The table below lists the band gap and lattice parameter a of 9 crystals of space group P2 that contain oxygen, calculated at the PBE level with CP2K 2026.2.

```
crystal,band gap (eV),a (Å)
SiGe2Sn3O12,2.283,5.974
ZrSiSnO6,3.492,5.625
SiGeO4,4.017,5.594
SiGePbO6,1.436,5.449
TiSn3O8,1.835,4.776
GaCuW2O8,0.493,4.664
SiSn3O8,0.992,4.654
TaAl2BiO8,0.965,4.640
SiGeSnPbO8,0.334,4.570
```

The band gap and the lattice parameter a tend to increase together, so that crystals whose band gap is larger mostly show a larger lattice parameter a. For SiGeO4 and SiGe2Sn3O12 the tendency does not hold. With 4.017 eV, the band gap of SiGeO4 is larger than the 2.283 eV of SiGe2Sn3O12, yet its lattice parameter a, 5.594 Å, is smaller than 5.974 Å.

The lattice parameter a ranges from 4.570 Å for SiGeSnPbO8 to 5.974 Å for SiGe2Sn3O12. A mean lattice parameter a of 5.311 Å is found for the 6 crystals that contain silicon, against 4.693 Å for the remaining crystals.